For this report, the minimum optical phonon frequency and volume per atom of 14 crystals that contain oxygen were calculated with rigid-ion Morse using LAMMPS, and the results are collected in the following table.

| crystal | min. optical phonon at Γ (cm⁻¹) | volume per atom (Å³) |
|---|---|---|
| Mg3Zr2O7 (I4/mmm) | -194.2 | 13.4 |
| BaZrAl2O6 (P2_1/m) | -175.7 | 13.3 |
| SrAl2SnO6 (R32) | -171.4 | 10.5 |
| BaAl2SnO6 (I-42m) | -154.1 | 10.9 |
| Ca2ZrTiO6 (P4/mcc) | -143.5 | 12.3 |
| ZrSi2GeO8 (Cmm2) | -129.8 | 9.7 |
| Mg2TiO4 (P-3m1) | -63.2 | 11.8 |
| Mg2GeSn2O8 (C2/m) | 81.3 | 11.8 |
| SnO2 (Pa-3) | 129.3 | 11.1 |
| MgCo2O3 (Imm2) | 129.5 | 12.0 |
| MgZnGe2O6 (R3) | 168.9 | 9.8 |
| MgZnSi2O6 (R3) | 172.6 | 9.2 |
| Mg4SiGeO8 (F-43m) | 214.6 | 10.0 |
| LiCrO2 (R-3m) | 261.9 | 8.8 |

At 13.4 Å³, the volume per atom of Mg3Zr2O7 is the largest in the table, whereas LiCrO2 has the smallest volume per atom, with 8.8 Å³. In most cases, the crystals with a higher minimum optical phonon frequency are the ones whose volume per atom is smaller, so the two properties tend to change in opposite directions. MgCo2O3 does not follow this trend, however: its minimum optical phonon frequency is higher than that of SrAl2SnO6 (129.5 cm⁻¹ against -171.4 cm⁻¹), yet its volume per atom, 12.0 Å³, is larger than the 10.5 Å³ of SrAl2SnO6. This is not the only exception, as the values for SnO2 and ZrSi2GeO8 show too: at 129.3 cm⁻¹, the minimum optical phonon frequency of SnO2 is higher than the -129.8 cm⁻¹ of ZrSi2GeO8, but the volume per atom of SnO2, 11.1 Å³, is larger than the 9.7 Å³ of ZrSi2GeO8. Among the 3 crystals that contain silicon, the volume per atom averages 9.6 Å³, whereas the other crystals average 11.4 Å³. The negative numbers in the phonon table should be read as imaginary frequencies. Where they appear, the structure is not stable in the form we calculated.